Effective electron mass and minimum direct gap of crystals of space group Pm-3m: calculated values

Listed below are 6 crystals of space group Pm-3m with their effective electron mass and minimum direct gap. These are calculated values, obtained with WC in FLEUR MaX-R8.1. The structures were not relaxed in these calculations but had been relaxed with r2SCAN before. I should add that the mean atomic mass comes from the formula, not from the calculations.

```
crystal  mean atomic mass (u)  electron mass (mₑ)  minimum direct gap (eV)
K3TeF                      53                0.27                      2.4
K3BrO                      43                0.35                      1.0
K3SF                       34                0.33                      2.4
Li3BrO                     23                0.40                      4.3
Rb3BrO                     70                0.31                      0.5
K3SeF                      43                0.29                      2.3
```

The largest effective electron mass belongs to Li3BrO (0.40 mₑ), and the smallest effective electron mass to K3TeF (0.27 mₑ). The effective electron mass and the mean atomic mass tend to move in opposite directions: crystals with a larger effective electron mass mostly show a lower mean atomic mass. This does not hold for K3BrO and K3SF. The effective electron mass of K3BrO is larger, at 0.35 mₑ against 0.33 mₑ, but its mean atomic mass is higher, at 43 u against 34 u. Averaged over the 3 crystals that contain oxygen, the effective electron mass is 0.35 mₑ. For the remaining crystals it is 0.30 mₑ. For K3SF 0.33 mₑ, K3SeF 0.29 mₑ, K3TeF 0.27 mₑ, in which one element is replaced by the next one down its group, the effective electron mass falls each time.